Calculated Fermi velocity and lattice parameter c of crystals of space group R3m that contain arsenic

Below are 8 crystals of space group R3m that contain arsenic with their Fermi velocity and lattice parameter c. All values come from PBE calculations run in CP2K 2026.2.

```
crystal  mean Fermi velocity (×10⁵ m/s)   c (Å)
Sb2AsP                              3.9  16.794
TiNbAsC                             3.0  18.198
InBAsP                              4.3  19.791
ZnGeAs2                             4.4  19.872
NiSnAs2                             5.0  20.527
CdRuAsP                             4.1  20.681
LuYBiAs                             6.7  21.195
GaBSbAs                             9.0  25.702
```

- Across the table the Fermi velocity ranges from 3.0 ×10⁵ m/s for TiNbAsC to 9.0 ×10⁵ m/s for GaBSbAs.
- Crystals with a larger lattice parameter c mostly have a higher Fermi velocity as well.
- The tendency does not hold for CdRuAsP and ZnGeAs2. With a lattice parameter c of 20.681 Å against 19.872 Å, CdRuAsP still has a Fermi velocity of 4.1 ×10⁵ m/s, which is lower than the 4.4 ×10⁵ m/s of ZnGeAs2.